A table of bulk modulus and Young's modulus for crystals of three elements

Each row is one of 11 crystals of three elements, and the columns give its bulk modulus and Young's modulus as calculated with PET-OMat-S using UPET.

| crystal | structure | bulk modulus (GPa) | Young's modulus (GPa) |
|---|---|---|---|
| TiNb5C5 | Cm | 227.52 | 355.52 |
| ZrTaSi2 | Pmc2_1 | 166.85 | 250.89 |
| MnFeCo2 | I-4m2 | 127.25 | 240.12 |
| Co6CuPd | Pmm2 | 176.51 | 199.32 |
| ZnAl3Pt12 | P4/mmm | 206.93 | 188.65 |
| Mg3NiC4 | Immm | 120.35 | 182.26 |
| LaScIr4 | F-43m | 187.68 | 163.01 |
| SrCaO2 | P4/mmm | 92.39 | 152.87 |
| Pd2RuBi3 | R-3c | 91.52 | 85.25 |
| TlIr2Sn2 | P-3m1 | 114.01 | 84.21 |
| AlAgS2 | P3m1 | 75.96 | 31.48 |

Where the bulk modulus is higher, the Young's modulus is usually higher too. ZrTaSi2 and ZnAl3Pt12 break the rule: ZnAl3Pt12 has a higher bulk modulus (206.93 GPa against 166.85 GPa) and still a lower Young's modulus (188.65 GPa against 250.89 GPa). The same happens with LaScIr4 and MnFeCo2: the bulk modulus of LaScIr4 is higher (187.68 GPa against 127.25 GPa), but its Young's modulus of 163.01 GPa is lower than the 240.12 GPa of MnFeCo2. The Young's modulus ranges from 31.48 GPa for AlAgS2 up to 355.52 GPa for TiNb5C5.